**Crystals with the cubic perovskite structure: reflectance at 589 nm and minimum direct gap**

We calculate the reflectance at 589 nm and minimum direct gap of 15 crystals with the cubic perovskite structure with PBEsol in GPAW, and the following table reports the results.

\begin{tabular}{lrr}
\hline
crystal & reflectance at 589 nm (\%) & minimum direct gap (eV) \\
\hline
TiGeO3 & 32.11 & 2.07 \\
ZrGeO3 & 30.27 & 1.80 \\
HfGeO3 & 29.64 & 1.83 \\
PbTiO3 & 28.45 & 1.56 \\
GeSiO3 & 23.63 & 2.38 \\
CaTiO3 & 20.97 & 2.33 \\
LaYO3 & 20.27 & 2.06 \\
LaInO3 & 18.81 & 2.22 \\
KTaO3 & 17.47 & 2.71 \\
LaAlO3 & 15.02 & 3.52 \\
SrSiO3 & 11.65 & 3.61 \\
CsCdF3 & 6.42 & 4.42 \\
RbCdF3 & 5.18 & 4.67 \\
KCdF3 & 4.63 & 4.76 \\
NaCdF3 & 4.00 & 4.47 \\
\hline
\end{tabular}

- On the whole, the minimum direct gap falls as the reflectance at 589 nm rises, although the trend admits exceptions.
- TiGeO3 and PbTiO3 depart from the trend. With a reflectance at 589 nm of 32.11 %, TiGeO3 exceeds PbTiO3 (28.45 %), yet the minimum direct gap of TiGeO3, 2.07 eV, is larger than that of PbTiO3, 1.56 eV.
- The mean minimum direct gap is 4.58 eV among the 4 crystals that contain cadmium and 2.37 eV among the others.